We calculated the Young's modulus, band gap, bulk modulus and transverse speed of sound of 11 crystals that contain barium with PBE, using VASP. The results are listed below.

| crystal | structure | Young's modulus (GPa) | band gap (eV) | bulk modulus (GPa) | transverse speed of sound (km/s) |
|---|---|---|---|---|---|
| BaB6 | Pm-3m | 300.4 | 0.0 | 145 | 5.49 |
| BaSrZr2O6 | Fm-3m | 228.4 | 3.2 | 151 | 4.04 |
| Ba2TaBiO6 | Fm-3m | 136.1 | 2.7 | 127 | 2.58 |
| Ba2SeS | P4/mmm | 57.1 | 2.1 | 39 | 2.23 |
| BaCeO2F2 | R3m | 76.5 | 1.9 | 89 | 2.23 |
| K2BaS2 | P-3m1 | 33.1 | 2.7 | 25 | 2.16 |
| Ba6SnPbO2 | Fm-3m | 61.8 | 0.0 | 36 | 2.10 |
| Ba2ZnHgO4 | P4/mmm | 58.4 | 0.0 | 51 | 1.85 |
| Ba2Se3S | P1 | 33.2 | 0.7 | 31 | 1.66 |
| BaSrCd2 | Heusler | 33.4 | 0.0 | 22 | 1.61 |
| BaHg | CsCl type | 32.4 | 0.0 | 23 | 1.31 |

The transverse speed of sound ranges from 1.31 km/s for BaHg to 5.49 km/s for BaB6. There is a tendency for the bulk modulus to be higher when the transverse speed of sound is higher. K2BaS2 and Ba2ZnHgO4 run counter to this tendency. The transverse speed of sound of K2BaS2 (2.16 km/s) exceeds that of Ba2ZnHgO4 (1.85 km/s), whereas the bulk modulus of K2BaS2 (25 GPa) is lower than that of Ba2ZnHgO4 (51 GPa).